In the table that follows, 13 point defects in crystals that contain nickel are listed together with their maximum atomic spin moment and density of states near the Fermi level, as calculated with LDA in FLEUR. Prior to these calculations, the structures had been relaxed with PBEsol.

| crystal | crystal structure | defect | max. spin moment of an atom (μB) | DOS within 0.4 eV of the Fermi level (states/eV per atom) |
|---|---|---|---|---|
| Mn2NiPdSb2 | R3m | 25% V, +2% biaxial strain in the (0001) plane | 3.67 | 0.5 |
| Al4NiIr2Ru | R-3m | 25% Fe | 2.84 | 0.6 |
| Mn6Ni16Ge7 | Fm-3m | Pb-doped, cell of 29 atoms | 3.51 | 0.7 |
| ZnNi | P4/mmm | 25% Fe | 1.76 | 0.8 |
| ZnFe2Ni3 | P4/mmm | 16.7% Pt | 2.57 | 0.8 |
| Fe7Co4Ni3 | P4/mmm | 14.3% Cu | 2.65 | 1.1 |
| FeNi3 | Cmmm | 16.7% Cu | 2.56 | 1.1 |
| ZrNi2 | cubic Laves | 25% Fe | 0.44 | 1.2 |
| NiCu | WC type | 12.5% Co | 1.59 | 1.2 |
| Fe2CoNi | P4/mmm | 25% Ga | 2.18 | 1.2 |
| FeCo3Ni3Pt | Pmm2 | 16.7% Ir | 2.59 | 1.3 |
| Co3Ni3Pt2 | Pmmm | 16.7% Pd | 1.76 | 1.3 |
| Ni | fcc | Ta-doped, cell of 27 atoms | 0.55 | 1.5 |

A tendency is seen for the density of states near the Fermi level to decrease as the maximum atomic spin moment increases: crystals with a larger maximum atomic spin moment mostly show a lower density of states near the Fermi level. The tendency does not hold for FeCo3Ni3Pt with 16.7% Ir and ZnNi with 25% Fe. Here FeCo3Ni3Pt with 16.7% Ir has the larger maximum atomic spin moment (2.59 μB, against 1.76 μB for ZnNi with 25% Fe), but its density of states near the Fermi level, 1.3 states/eV per atom, is higher than the 0.8 states/eV per atom found for ZnNi with 25% Fe. The crystals ZnFe2Ni3 with 16.7% Pt and FeCo3Ni3Pt with 16.7% Ir have nearly the same maximum atomic spin moment (2.57 μB and 2.59 μB), yet their densities of states near the Fermi level differ clearly (0.8 states/eV per atom and 1.3 states/eV per atom). Averaged over the 4 crystals that contain cobalt, the density of states near the Fermi level amounts to 1.2 states/eV per atom. For the rest of the table the corresponding mean is 0.9 states/eV per atom. The highest density of states near the Fermi level in the table is found for Ta-doped Ni (1.5 states/eV per atom), and the lowest density of states near the Fermi level for Mn2NiPdSb2 with 25% V (0.5 states/eV per atom).